**Calculated values of effective hole mass, band gap and effective electron mass for crystals of four elements**

We calculated the effective hole mass, band gap and effective electron mass of 7 crystals of four elements with revPBE+D3(BJ) as implemented in VASP 6.6.1, and the values are collected in the table. The geometries used here were taken from earlier relaxations with PBEsol.

| crystal | hole mass (mₑ) | band gap (eV) | electron mass (mₑ) |
|---|---|---|---|
| Al2Ga5InP8 (I-4) | 0.26 | 1.7 | 0.33 |
| AlGa2InO6 (R3) | 1.70 | 2.8 | 0.26 |
| Zn5TeSeS3 (C222) | 0.40 | 1.5 | 0.15 |
| Al2GaIn5P8 (Fmm2) | 0.23 | 1.4 | 0.13 |
| AlGa2InS6 (R3) | 0.64 | 1.1 | 0.12 |
| Zn2Cd4Se3S3 (Pc) | 0.29 | 1.0 | 0.11 |
| Zn2Cd4Se3S3 (Pm) | 0.28 | 1.0 | 0.11 |

In most cases, a larger band gap was accompanied by a larger effective electron mass. An exception was AlGa2InO6, whose band gap of 2.8 eV exceeded the 1.7 eV of Al2Ga5InP8, while its effective electron mass of 0.26 mₑ was smaller than the 0.33 mₑ of Al2Ga5InP8.

As is usual for revPBE+D3(BJ), the calculated band gaps were expected to be smaller than measured ones.